### Volume per atom, c/a ratio and shortest interatomic distance for a set of crystals of two elements

The table lists the volume per atom, c/a ratio and shortest interatomic distance of 16 crystals of two elements, calculated with PBEsol in the unnamed plane-wave code. The mean atomic mass in the table is not a result of the calculations. It follows directly from the chemical formula.

| crystal | structure | volume per atom (Å³) | c/a | mean atomic mass (u) | shortest distance (Å) |
|---|---|---|---|---|---|
| HgI2 | 2H-MoS2 type | 32.44 | 3.331 | 151.46 | 3.01 |
| BeO | wurtzite | 6.86 | 1.624 | 12.51 | 1.64 |
| CrI3 | BiI3 type | 29.77 | 2.798 | 108.17 | 2.67 |
| NbSi2 | P6_222 | 14.38 | 1.379 | 49.69 | 2.56 |
| Nb2N | P-31m | 13.20 | 0.939 | 66.61 | 2.14 |
| Mn5Ge3 | P6_3/mcm | 12.97 | 0.695 | 61.57 | 2.42 |
| V2N | P-31m | 10.16 | 0.926 | 38.63 | 1.97 |
| Mg2Si | P4/nmm | 19.74 | 1.668 | 25.56 | 2.67 |
| MnIr | P4/mmm | 12.44 | 1.378 | 123.58 | 2.59 |
| Fe3Ge | P6_3/mmc | 11.46 | 0.819 | 60.04 | 2.47 |
| GaAs | wurtzite | 22.64 | 1.649 | 72.32 | 2.45 |
| SnSe2 | 2H-MoS2 type | 23.15 | 2.995 | 92.22 | 2.78 |
| GeSe2 | I-42d | 26.84 | 1.658 | 76.86 | 2.38 |
| Re2C | P6_3/mmc | 11.39 | 3.468 | 128.14 | 2.15 |
| SnSe2 | rutile | 27.40 | 0.623 | 92.22 | 2.67 |
| MgTe | wurtzite | 33.38 | 1.625 | 75.95 | 2.79 |

Crystals with a larger shortest interatomic distance tend to have a larger volume per atom as well. MnIr and GeSe2 run against this tendency. MnIr has the larger shortest interatomic distance of the two (2.59 Å against 2.38 Å), yet its volume per atom is smaller (12.44 Å³ against 26.84 Å³). A similar shortest interatomic distance does not guarantee a similar volume per atom. Fe3Ge and GaAs have a shortest interatomic distance of 2.47 Å and 2.45 Å but a volume per atom of 11.46 Å³ and 22.64 Å³. Across the table, the shortest interatomic distance spans from 1.64 Å for BeO up to 3.01 Å for HgI2.